## Crystals of four elements, calculated minimum direct gap and effective electron mass

The table lists minimum direct gap and effective electron mass for 6 crystals of four elements. All values were calculated at the BLYP level with SIESTA 5.4.2. The geometries come from an earlier relaxation with r2SCAN.

| crystal | structure | minimum direct gap (eV) | electron mass (mₑ) |
|---|---|---|---|
| ZrHf2TiO8 | R3m | 2.10 | 2.40 |
| YSc6InN8 | C2/m | 0.49 | 0.29 |
| Zr2TiGeO8 | Cm | 3.53 | 1.48 |
| SrAgHS | P4/nmm | 1.47 | 0.27 |
| AlGaAsP | Pmm2 | 1.74 | 0.35 |
| HfSi2GeO8 | P3m1 | 4.09 | 0.73 |

A larger effective electron mass mostly goes with a larger minimum direct gap here. ZrHf2TiO8 breaks the pattern when set beside HfSi2GeO8. Its effective electron mass is larger (2.40 mₑ against 0.73 mₑ). Its minimum direct gap, however, is smaller (2.10 eV against 4.09 eV). Calculations of this kind do not show whether all of these crystals can be made. Some of them exist only on paper.